Below are the defect formation energy and maximum shift of a host atom of 13 lithium interstitials, each calculated with PBE+D3(BJ) using the unnamed plane-wave code.

<table>
<tr><th>crystal</th><th>crystal structure</th><th>defect</th><th>defect formation energy (eV)</th><th>max. shift of a host atom (Å)</th></tr>
<tr><td>WMoS4</td><td>P-6m2</td><td>Li interstitial, cell of 25 atoms</td><td>−0.59</td><td>0.079</td></tr>
<tr><td>TiSn2Se6</td><td>P-3m1</td><td>Li interstitial, cell of 37 atoms</td><td>−1.83</td><td>0.168</td></tr>
<tr><td>BiSbS3</td><td>P2_1/m</td><td>Li interstitial, cell of 31 atoms</td><td>−1.21</td><td>0.259</td></tr>
<tr><td>BiSb3Te5Se</td><td>Cm</td><td>Li interstitial, cell of 31 atoms</td><td>−0.79</td><td>0.169</td></tr>
<tr><td>AlCl3</td><td>C2/m</td><td>Li interstitial, +2.4% biaxial strain in the (001) plane, cell of 33 atoms</td><td>0.43</td><td>0.071</td></tr>
<tr><td>MgCl2</td><td>CdI2 type</td><td>Li interstitial, cell of 28 atoms</td><td>1.57</td><td>0.262</td></tr>
<tr><td>W2Mo2Se7S</td><td>Cm</td><td>Li interstitial, cell of 25 atoms</td><td>−0.48</td><td>0.107</td></tr>
<tr><td>SnO</td><td>P4/nmm</td><td>Li interstitial, −0.75% biaxial strain in the (001) plane, cell of 33 atoms</td><td>0.05</td><td>0.234</td></tr>
<tr><td>W3MoS8</td><td>Pmm2</td><td>Li interstitial, cell of 25 atoms</td><td>−0.50</td><td>0.078</td></tr>
<tr><td>HfNCl</td><td>R-3m</td><td>Li interstitial, +1.6% biaxial strain in the (0001) plane, cell of 25 atoms</td><td>−0.87</td><td>0.085</td></tr>
<tr><td>NbW3S8</td><td>Pmm2</td><td>Li interstitial, cell of 25 atoms</td><td>−1.97</td><td>0.086</td></tr>
<tr><td>Al8Se7S</td><td>Cm</td><td>Li interstitial, cell of 33 atoms</td><td>−0.44</td><td>0.159</td></tr>
<tr><td>MoS2</td><td>P6_3/mmc</td><td>Li interstitial, cell of 25 atoms</td><td>−0.73</td><td>0.079</td></tr>
</table>

There is no evident trend connecting the maximum shift of a host atom with the defect formation energy in these data. Mean maximum shift of a host atom: 0.086 Å for the 4 crystals that contain molybdenum, 0.166 Å for all others. The largest maximum shift of a host atom in the table belongs to the Li interstitial in MgCl2, at 0.262 Å, and the smallest to the Li interstitial in AlCl3, at 0.071 Å. Neutral defects only. The energies assume atoms are exchanged with the pure elements.